Results for crystals that contain sulfur: minimum direct gap and elastic constant C13

The following table holds the minimum direct gap and elastic constant C13 of 8 crystals that contain sulfur. Each value was obtained from a PBE calculation in the unnamed plane-wave code.

```
crystal               minimum direct gap (eV)  C13 (GPa)
SnPbTeS (R3m)                            0.29       21.8
LiSbS3 (R3c)                             0.58       27.9
SnSeS (R3m)                              0.71       15.2
TiZnCS (R3m)                             1.09       31.4
Mg3Zn3TeSe3S2 (P31m)                     1.63       32.2
Al2CS (R3m)                              1.82       30.4
MgCdS2 (P3m1)                            1.92       37.7
Mg3ZnSe3S (R3m)                          2.18       31.6
```

On the whole, the crystals with the higher elastic constant C13 are also those with the larger minimum direct gap. One exception is SnPbTeS. Its elastic constant C13 of 21.8 GPa exceeds the 15.2 GPa of SnSeS, but its minimum direct gap (0.29 eV) is smaller than that of SnSeS (0.71 eV). Averaged over the 3 crystals that contain magnesium, the minimum direct gap is 1.91 eV. For the remaining crystals the mean is 0.90 eV.